The table gives density, elastic constant C13 and Young's modulus of 7 crystals of four elements. These are calculated values, obtained with r2SCAN in the unnamed plane-wave code.

```
crystal,density (g/cm³),C13 (GPa),Young's modulus (GPa)
CsBa2AsBr2 (P-6m2),4.3,12.0,29
RbKSn2O3 (R-3m),4.3,5.5,57
K3NaS2O8 (P-3m1),2.7,15.2,58
Ba2ZrNbO6 (P4/mmm),6.4,95.1,245
Y2ScInN4 (I-4m2),6.1,115.1,272
TiNbMoC2 (R3m),7.1,144.0,351
TaWSi2Ge2 (P4mm),10.6,93.6,381
```

Crystals with a higher Young's modulus mostly have a higher density as well. The trend fails for K3NaS2O8 and CsBa2AsBr2. Of the two, K3NaS2O8 has the higher Young's modulus, at 58 GPa against 29 GPa. Yet its density of 2.7 g/cm³ is lower than the 4.3 g/cm³ of CsBa2AsBr2. For crystals that contain oxygen (3 of them), the average density is 4.5 g/cm³. For the others it is 7.0 g/cm³.